Listed are 6 films that contain strontium. For each, density of states near the Fermi level and work function were calculated with LDA, using SIESTA 5.4.2.

\begin{tabular}{lrrrr}
\hline
crystal & crystal structure & film & DOS within 0.2 eV of the Fermi level (states/eV per atom) & work function (eV) \\
\hline
Sr2Ca3N10(100) & – & 9 Å, Sr at the surface & 0.567 & 1.9 \\
SrZrSi2(100) & – & 9 Å, Zr at the surface & 1.220 & 4.0 \\
SrCaSi2(100) & – & 9 Å, Ca at the surface & 0.745 & 2.8 \\
Sr2CrO4(001) & I4/mmm & 18.8 Å & 0.357 & 2.2 \\
SrSi(100) & – & 9 Å, Sr at the surface & 0.651 & 2.3 \\
SrScSi2(100) & – & 9 Å, Sc at the surface & 1.136 & 3.7 \\
\hline
\end{tabular}

Among the crystals listed, density of states near the Fermi level is highest for SrZrSi2(100) and lowest for Sr2CrO4(001), with 1.220 states/eV per atom and 0.357 states/eV per atom respectively. A higher density of states near the Fermi level mostly goes with a larger work function. Sr2Ca3N10(100) and Sr2CrO4(001) do not follow this tendency. The density of states near the Fermi level of Sr2Ca3N10(100) is higher (0.567 states/eV per atom vs. 0.357 states/eV per atom), yet its work function is smaller than that of Sr2CrO4(001) (1.9 eV vs. 2.2 eV).